Crystals of space group Pm that contain arsenic: lattice parameter b and volume per atom

We calculate the lattice parameter b and volume per atom of 14 crystals of space group Pm that contain arsenic with PET-OMat-S+D3(BJ) in UPET, and the following table reports the results.

```
crystal	b (Å)	volume per atom (Å³)
AlIn3As2P2	4.1519	25.5
Al4SbAsP2	4.0068	22.9
Bi5As3Te6	4.2780	30.5
Ga4SbAsP2	4.0116	22.9
Al4Ga3InAs2P6	3.9252	21.5
AlInAsP	4.0793	24.1
Al3Ga5Sb6As2	4.2580	27.4
Sb3AsTe4Se2	4.1672	28.8
AlGa2InBi2As2	4.3259	28.7
Al3Ga2InAs6	4.0614	23.7
AlIn3As4	4.2320	27.0
In4SbAsP2	4.3192	28.6
TaNbAs2O10	3.6036	11.7
Al2In2AsP3	4.0392	23.4
```

A larger volume per atom tends to go with a larger lattice parameter b in this table. One exception concerns Bi5As3Te6 and AlGa2InBi2As2: Bi5As3Te6 has the larger volume per atom, 30.5 Å³ compared with 28.7 Å³, but its lattice parameter b, 4.2780 Å, is smaller than the 4.3259 Å of AlGa2InBi2As2. We see a steady rise in the lattice parameter b when a single element moves down its group: Al4SbAsP2 4.0068 Å, Ga4SbAsP2 4.0116 Å, In4SbAsP2 4.3192 Å. AlGa2InBi2As2 shows the largest lattice parameter b in the table (4.3259 Å), while TaNbAs2O10 shows the smallest (3.6036 Å). The calculations say nothing about whether all of these crystals can be made. Some of them are purely hypothetical.